The values in the table are computed ones: the density and minimum optical phonon frequency of 7 crystals that contain nitrogen, from PBEsol runs in ABINIT 10.8.3.

| crystal | density (g/cm³) | min. optical phonon at Γ (cm⁻¹) |
|---|---|---|
| ScInN2 (P-4m2) | 5.259 | 159.9 |
| ScAlIn2N4 (Cmmm) | 6.589 | 103.7 |
| B2PN (P3m1) | 3.181 | 266.8 |
| ScAlIn2N4 (R-3m) | 6.640 | 92.9 |
| HfNbN2 (P-6m2) | 11.415 | 141.1 |
| YScN2 (P3m1) | 4.441 | 225.1 |
| ScAlGa2N4 (Cmmm) | 5.793 | 141.1 |

Sorted from the highest density to the lowest density, the list starts with HfNbN2 at 11.415 g/cm³ and ends with B2PN at 3.181 g/cm³. Most crystals with a higher density show a lower minimum optical phonon frequency, but this holds as a tendency rather than a rule. An example that breaks the trend is HfNbN2, which has a higher density than ScAlIn2N4 (Cmmm) (11.415 g/cm³ and 6.589 g/cm³) but a minimum optical phonon frequency that is higher (141.1 cm⁻¹ and 103.7 cm⁻¹).

Bear in mind that these calculations say nothing about whether every crystal here can be made, and some are known only on paper.